# The defect formation energy, outward shift of the neighbours and maximum shift of a host atom of point defects in crystals that contain silicon

For 9 point defects in crystals that contain silicon, the defect formation energy, outward shift of the neighbours and maximum shift of a host atom were calculated with SevenNet-l3i5 using SevenNet, and the results are collected in the following table.

```
crystal    crystal structure                                                                     defect  defect formation energy (eV)  mean outward shift of neighbours (Å)  max. shift of a host atom (Å)
SiO2                    P2_1                                  O vacancy (site 4 of 4), cell of 35 atoms                          5.20                                −0.303                            0.7
SiC                   I4/mmm  Si-on-C antisite, +2% biaxial strain in the (001) plane, cell of 32 atoms                          3.67                                 0.228                            0.2
Sc4Ir7Si6              Im-3m                                 Ir vacancy (6-fold site), cell of 33 atoms                          2.64                                 0.075                            0.1
Si5Ge3                   R3m                                 Ge vacancy (site 1 of 3), cell of 31 atoms                          2.05                                −0.618                            2.2
Si3Ge3N8                 P-6                                 N vacancy (next to 3 Ge), cell of 27 atoms                          1.67                                −0.184                            0.2
SiGe                    Pmma                                        Ge-on-Si antisite, cell of 32 atoms                          0.01                                 0.046                            0.1
Si2Ge3Sn                P3m1                          Si-on-Sn antisite (site 1 of 2), cell of 36 atoms                         −0.07                                −0.196                            0.2
CoNiSi4                 R-3m                                        Co-on-Ni antisite, cell of 48 atoms                         −0.45                                −0.024                            0.0
NbSiC2                P6_3mc                                        Si-on-Nb antisite, cell of 32 atoms                         −0.65                                −0.156                            0.3
```

At one end of the range lies the Si-on-C antisite in SiC, with an outward shift of the neighbours of 0.228 Å. At the other lies the Ge vacancy in Si5Ge3, with −0.618 Å. On the whole, a larger outward shift of the neighbours goes with a smaller maximum shift of a host atom in this table. Against this trend, the Si-on-C antisite in SiC has a larger outward shift of the neighbours than the Co-on-Ni antisite in CoNiSi4 (0.228 Å and −0.024 Å), but a maximum shift of a host atom that is larger, 0.2 Å as opposed to 0.0 Å.

In what follows, defects are neutral, and each energy assumes that atoms are exchanged with the pure elements.